For 9 zirconium-doped crystals, the distance to the site's neighbours, change in volume per atom and substitution energy were calculated with the unnamed code at the PBEsol level and are given in the table.

| crystal | crystal structure | defect | mean distance to neighbours (Å) | change in volume (%) | substitution energy (eV) |
|---|---|---|---|---|---|
| ScInN2 | R-3m | Zr-doped, +1.6% biaxial strain in the (0001) plane, cell of 28 atoms | 2.27 | 0.2 | -3.475 |
| Cu2ZnSnSe4 | I-42m | Zr-doped, cell of 40 atoms | 2.55 | -0.3 | -1.756 |
| In5AgSe4S4 | P-42m | Zr-doped, cell of 28 atoms | 2.49 | 0.8 | -1.050 |
| CaB3C3 | R3m | Zr-doped, cell of 28 atoms | 2.58 | -3.5 | -0.498 |
| TiAl2 | I4_1/amd | Zr-doped, cell of 24 atoms | 2.86 | 1.8 | -0.120 |
| Ti3Ta3Al2C4 | P-3m1 | Zr-doped, cell of 48 atoms | 2.27 | 0.7 | 0.147 |
| Ti2Cu | I4/mmm | Zr-doped, cell of 27 atoms | 2.88 | 1.4 | 0.174 |
| MgTa2O6 | P4_2/mnm | Zr-doped, cell of 36 atoms | 2.08 | 1.3 | 1.054 |
| ZnS | P6_3mc | Zr-doped, cell of 32 atoms | 2.48 | 2.2 | 1.288 |

The substitution energy and the change in volume per atom tend to increase together: crystals with a higher substitution energy mostly have a larger change in volume per atom. This does not hold for Zr-doped CaB3C3 and Zr-doped ScInN2: Zr-doped CaB3C3 has the higher substitution energy of the two, -0.498 eV compared with -3.475 eV, while its change in volume per atom of -3.5 % is smaller than the 0.2 % of Zr-doped ScInN2. Of all crystals in the table, Zr-doped ZnS has the largest change in volume per atom, at 2.2 %. Zr-doped CaB3C3 has the smallest, at -3.5 %.